Gap between filled and empty levels and maximum atomic spin moment across point defects in crystals that contain nitrogen

For 7 point defects in crystals that contain nitrogen, the table gives gap between filled and empty levels and maximum atomic spin moment. Everything in it was computed with revPBE in SIESTA 5.4.2. The structures themselves come from an earlier relaxation with PBE, not with the method used here.

```
crystal   crystal structure                                          defect  gap between filled and empty levels (eV)  max. spin moment of an atom (μB)
Al2GaN3                Immm       N vacancy (site 2 of 2), cell of 29 atoms                                     0.000                              0.17
YAl2GaN4               P3m1      N vacancy (next to 1 Al), cell of 31 atoms                                     0.124                              0.20
AlN                P6_3/mmc                N interstitial, cell of 49 atoms                                     0.547                              0.31
Si3N4                 I-43d                                         6.25% C                                     0.953                              0.51
Si3Ge3N8                P-6                       C-doped, cell of 42 atoms                                     0.784                              0.73
GaAlN2                 P3m1  25% Mn, +2% biaxial strain in the (0001) plane                                     0.000                              3.75
Ga2InN3              P6_3mc                      Fe-doped, cell of 36 atoms                                     0.465                              3.90
```

Averaged over the 4 crystals that contain gallium, the gap between filled and empty levels is 0.147 eV, compared with 0.761 eV for the others. As far as this table goes, the gap between filled and empty levels doesn't follow the maximum atomic spin moment in any consistent way.